Calculations with TPSS in VASP 6.6.1 supplied the density and band gap of the 8 crystals of space group Fm-3m shown in the table. The mean atomic mass is given by the composition alone and requires no calculation of the crystal.

\begin{tabular}{lrrr}
\hline
crystal & density (g/cm³) & mean atomic mass (u) & band gap (eV) \\
\hline
Rb2TeI6 & 4.108 & 117.8 & 1.49 \\
Sr2ZrTiO6 & 5.154 & 41.0 & 2.51 \\
Cs2GeCl6 & 3.063 & 61.2 & 2.53 \\
Au3Sn & 15.389 & 177.4 & 0.00 \\
AuW3 & 18.970 & 187.1 & 0.00 \\
Ca2ZrTiO6 & 4.084 & 31.5 & 2.56 \\
K2PtI6 & 4.616 & 115.0 & 0.57 \\
Ba2ZrTiO6 & 6.119 & 51.0 & 2.45 \\
\hline
\end{tabular}

In the series Ca2ZrTiO6 2.56 eV, Sr2ZrTiO6 2.51 eV, Ba2ZrTiO6 2.45 eV, where one element moves down its group of the periodic table, the band gap falls at each step. As the band gap increases, the mean atomic mass tends to decrease. One departure from the trend concerns Rb2TeI6 and K2PtI6. The band gap is 1.49 eV for Rb2TeI6 and 0.57 eV for K2PtI6, while the mean atomic mass is 117.8 u and 115.0 u respectively, so the mean atomic mass of Rb2TeI6 is higher. The 3 crystals that contain oxygen have a mean band gap of 2.51 eV. For the others, the mean is 0.92 eV.